### Point defects in crystals that contain sulfur: calculated change in volume per atom and density of states near the Fermi level

I calculated the change in volume per atom and density of states near the Fermi level of 14 point defects in crystals that contain sulfur with PBEsol in the unnamed plane-wave code and list the results in the table below.

```
crystal	crystal structure	defect	change in volume (%)	DOS within 0.4 eV of the Fermi level (states/eV per atom)
MgCu3Se2S2	P3m1	Ag-doped, cell of 32 atoms	-0.255	0.63
Cr2FeS4	spinel	Ti-doped, cell of 28 atoms	0.027	0.61
Co5NiS8	F-43m	Cu-doped, cell of 56 atoms	0.477	0.59
NbS	WC type	5.56% Se	0.773	0.58
TiS	NiAs type	Cl-doped, cell of 36 atoms	0.105	0.57
ScS	rock salt	3.7% Se	0.607	0.52
Na2TiCuS4	P-6m2	6.25% Cl	0.438	0.49
Co2NiS4	spinel	12.5% As	1.204	0.43
V2AuPdS4	P-3m1	In-doped, cell of 32 atoms	5.750	0.42
Nb3S4	P6_3/m	N-doped, cell of 28 atoms	-2.396	0.41
Co2CuS4	spinel	Ga-doped, cell of 28 atoms	1.766	0.34
CoSbS	Pmn2_1	Mn-doped, cell of 24 atoms	0.301	0.33
Cd3SeS2	P-3m1	12.5% Bi	3.876	0.24
InAgS2	P3m1	Si-doped, cell of 36 atoms	-1.326	0.22
```

Of all entries, Ag-doped MgCu3Se2S2 has the highest density of states near the Fermi level (0.63 states/eV per atom) and Si-doped InAgS2 the lowest (0.22 states/eV per atom). Sorting the crystals by change in volume per atom reveals no clear pattern in the density of states near the Fermi level.